The table lists the minimum optical phonon frequency, elastic constant C11 and shear modulus of 11 crystals of three elements, calculated with r2SCAN in VASP 6.6.1.

```
crystal         structure  min. optical phonon at Γ (cm⁻¹)  C11 (GPa)  shear modulus (GPa)
In2SbAs               R3m                            38.07      85.94                   25
HfNF         half-Heusler                           254.52     502.10                   96
Ca3SiO              Pm-3m                           128.71     143.91                   56
CaTeO4             I4_1/a                           102.00     164.86                   41
Mg3BN3             P4/mmm                           152.91     299.95                   59
HfNiSi       half-Heusler                           243.22     299.17                   99
CaMoO3   cubic perovskite                           -43.90     389.44                   71
HfNiSn       half-Heusler                           172.15     265.96                   87
CsPbBr3  cubic perovskite                            12.67      50.32                    9
AlAuTe2             I-42d                            19.95      74.13                   21
MnCo2Ge           Heusler                           225.22     306.68                  107
```

Minimum optical phonon frequency and shear modulus tend to rise together, with a higher minimum optical phonon frequency mostly paired with a higher shear modulus. In2SbAs and CaMoO3 run against this: In2SbAs has the higher minimum optical phonon frequency (38.07 cm⁻¹ against -43.90 cm⁻¹), yet its shear modulus is lower (25 GPa against 71 GPa). For the 3 crystals that contain hafnium, the mean minimum optical phonon frequency is 223.30 cm⁻¹. For the rest it is 79.45 cm⁻¹.

The table lists imaginary phonon frequencies as negative numbers, and any such value shows that the structure is unstable in this form.